### Calculated longitudinal speed of sound and elastic constant C44 for crystals of three elements

This entry records longitudinal speed of sound and elastic constant C44 of 11 crystals of three elements. The values were calculated with PBEsol, using the unnamed plane-wave code. Mean atomic masses were taken from the formulas and were not a result of the calculations.

```json
[
  {"crystal": "Al2FeRh", "structure": "Heusler", "longitudinal speed of sound (km/s)": 7.089, "mean atomic mass (u)": 53, "C44 (GPa)": 130.24},
  {"crystal": "Al2TeS2", "structure": "I4_1md", "longitudinal speed of sound (km/s)": 4.080, "mean atomic mass (u)": 49, "C44 (GPa)": 21.77},
  {"crystal": "In2Au2Sn", "structure": "P-3m1", "longitudinal speed of sound (km/s)": 2.787, "mean atomic mass (u)": 148, "C44 (GPa)": 10.87},
  {"crystal": "WSi3C4", "structure": "P3m1", "longitudinal speed of sound (km/s)": 8.427, "mean atomic mass (u)": 40, "C44 (GPa)": 109.56},
  {"crystal": "MgPbO3", "structure": "R3c", "longitudinal speed of sound (km/s)": 5.325, "mean atomic mass (u)": 56, "C44 (GPa)": 68.38},
  {"crystal": "Al6CuW", "structure": "P4/mmm", "longitudinal speed of sound (km/s)": 5.233, "mean atomic mass (u)": 51, "C44 (GPa)": 16.01},
  {"crystal": "Zr2RuN3", "structure": "P-3m1", "longitudinal speed of sound (km/s)": 7.925, "mean atomic mass (u)": 54, "C44 (GPa)": 190.99},
  {"crystal": "Li7BiO6", "structure": "R3", "longitudinal speed of sound (km/s)": 5.965, "mean atomic mass (u)": 25, "C44 (GPa)": 61.25},
  {"crystal": "Ta2Al5Ag", "structure": "P4/mmm", "longitudinal speed of sound (km/s)": 5.509, "mean atomic mass (u)": 76, "C44 (GPa)": 81.03},
  {"crystal": "RbCdF3", "structure": "cubic perovskite", "longitudinal speed of sound (km/s)": 4.379, "mean atomic mass (u)": 51, "C44 (GPa)": 16.78},
  {"crystal": "Nb3Co2Cu", "structure": "P4/mmm", "longitudinal speed of sound (km/s)": 5.509, "mean atomic mass (u)": 77, "C44 (GPa)": 99.79}
]
```

Where the elastic constant C44 was higher, the longitudinal speed of sound was mostly higher too. The comparison of Al2TeS2 with Al6CuW ran the other way. With 21.77 GPa against 16.01 GPa, Al2TeS2 had the higher elastic constant C44, yet its longitudinal speed of sound of 4.080 km/s was lower than the 5.233 km/s of Al6CuW.